Computed maximum zone-centre phonon frequency without LO shift and volume per atom, crystals of space group Pmmn

For 10 crystals of space group Pmmn, the maximum zone-centre phonon frequency without LO shift and volume per atom below were calculated with r2SCAN in VASP. The formula alone fixes the mean atomic mass, so it is not a result of the calculations.

| crystal | max. phonon at Γ, no LO shift (cm⁻¹) | volume per atom (Å³) | mean atomic mass (u) |
|---|---|---|---|
| SnPbTeS | 167.8 | 29.496 | 121.39 |
| Ag3Sn | 153.3 | 18.846 | 110.58 |
| AlAg | 295.1 | 16.307 | 67.43 |
| AlCu | 355.9 | 13.192 | 45.26 |
| AlNi | 391.1 | 11.861 | 42.84 |
| CaMgO2 | 551.0 | 11.609 | 24.10 |
| NiSi | 422.2 | 11.316 | 43.39 |
| MgCdO2 | 525.1 | 11.306 | 42.18 |
| TiTaC2 | 670.0 | 10.689 | 63.21 |
| RuB2 | 830.8 | 8.978 | 40.90 |

Crystals with a larger volume per atom mostly have a lower maximum zone-centre phonon frequency without LO shift. Compare SnPbTeS and Ag3Sn: SnPbTeS has the larger volume per atom (29.496 Å³, 18.846 Å³), but the higher maximum zone-centre phonon frequency without LO shift (167.8 cm⁻¹, 153.3 cm⁻¹). RuB2 has the highest maximum zone-centre phonon frequency without LO shift in the table, 830.8 cm⁻¹. Ag3Sn has the lowest maximum zone-centre phonon frequency without LO shift, 153.3 cm⁻¹.